Calculated values of density of states near the Fermi level and mean nearest-neighbour distance are reported here for 7 films with (010) faces that contain nitrogen. They were obtained with the unnamed code at the PBEsol level.

| crystal | crystal structure | film | DOS within 0.2 eV of the Fermi level (states/eV per atom) | mean nearest-neighbour distance (Å) |
|---|---|---|---|---|
| TaWN2(010) | Cm | 4.5 Å | 0.307 | 1.9647 |
| Ti3NbCN3(010) | Cm | 6.0 Å | 0.444 | 2.0109 |
| ZrTi3N4(010) | C2/m | 6.1 Å | 0.486 | 2.0073 |
| CrW2MoN4(010) | Cm | 5.7 Å | 0.494 | 2.0147 |
| Zr4CN3(010) | C2/m | 8.0 Å | 0.571 | 2.1722 |
| Nb2Cr2CN(010) | P2_1/m | 9.1 Å | 0.689 | 2.0137 |
| Nb4CN(010) | P2_1/m | 7.8 Å | 0.772 | 2.0915 |

Across the table, the density of states near the Fermi level is highest for Nb4CN(010) (0.772 states/eV per atom) and lowest for TaWN2(010) (0.307 states/eV per atom). There is a broad tendency for the density of states near the Fermi level to increase with the mean nearest-neighbour distance: entries with a larger mean nearest-neighbour distance mostly show a higher density of states near the Fermi level. Ti3NbCN3(010) and ZrTi3N4(010) provide a counterexample. The mean nearest-neighbour distance of Ti3NbCN3(010) is larger (2.0109 Å against 2.0073 Å), but the density of states near the Fermi level of Ti3NbCN3(010) is lower (0.444 states/eV per atom against 0.486 states/eV per atom).